## Calculated bulk modulus and volume per atom for crystals of space group P4/mmm

Below are 11 crystals of space group P4/mmm with their bulk modulus and volume per atom. Each value was calculated in VASP with PBEsol.

```
crystal,bulk modulus (GPa),volume per atom (Å³)
ScPbS2,74.9,21.6
In2SbP,66.8,24.2
Ag3Au,131.6,16.7
Mg3ZnSe3S,72.0,19.1
ScZrN2,245.1,11.5
MgCu3O4,191.1,9.2
TiRu2Mo,268.4,14.2
ZrSnPb2O6,167.5,13.9
TiNb3,161.9,17.2
CsKBr2,13.6,42.0
TiZnIr2,250.8,13.9
```

In most cases, the bulk modulus is lower where the volume per atom is larger. This is a tendency, not a rule. The trend does not hold for TiRu2Mo and MgCu3O4. Volume per atom: 14.2 Å³ for TiRu2Mo, 9.2 Å³ for MgCu3O4. Bulk modulus: 268.4 GPa for TiRu2Mo, 191.1 GPa for MgCu3O4. So TiRu2Mo has the larger volume per atom, but its bulk modulus is higher. Mean bulk modulus: 227.0 GPa for the 3 crystals that contain titanium, 120.3 GPa for the others. The highest bulk modulus belongs to TiRu2Mo (268.4 GPa). The lowest bulk modulus belongs to CsKBr2 (13.6 GPa).